Table of elastic constant C13, density and elastic constant C44 for crystals that contain nitrogen

All values in the table were calculated with PET-OMat-S using UPET 0.3.1. They cover the elastic constant C13, density and elastic constant C44 of 14 crystals that contain nitrogen.

| crystal | C13 (GPa) | density (g/cm³) | C44 (GPa) |
|---|---|---|---|
| Si5SnN8 (R-3m) | 84 | 4.750 | 192 |
| ZrHf2C2N (P3m1) | 130 | 10.825 | 173 |
| HfTa2N3 (P-3m1) | 262 | 14.562 | 162 |
| Zr3HfN4 (R-3m) | 170 | 8.779 | 159 |
| HfVN2 (P-3m1) | 198 | 10.030 | 136 |
| AlGa2B3N6 (P3m1) | 97 | 4.538 | 121 |
| Zr2HfTiN4 (P4/mmm) | 118 | 8.403 | 106 |
| GaInN2 (R-3m) | 83 | 7.729 | 90 |
| Nb3CN (R3m) | 184 | 7.789 | 84 |
| TaNbN (P3m1) | 183 | 11.605 | 73 |
| AlInCo6N2 (P4/mmm) | 123 | 7.998 | 72 |
| Al2In3P4N (R3m) | 42 | 4.049 | 32 |
| GaIn4As3N2 (R3m) | 42 | 5.659 | 23 |
| GaIn2Sb2N (P3m1) | 30 | 5.724 | 17 |

A higher elastic constant C13 mostly goes with a higher density. AlGa2B3N6 has a higher elastic constant C13 than GaIn2Sb2N, 97 GPa against 30 GPa, but a lower density, 4.538 g/cm³ against 5.724 g/cm³. This runs against the trend.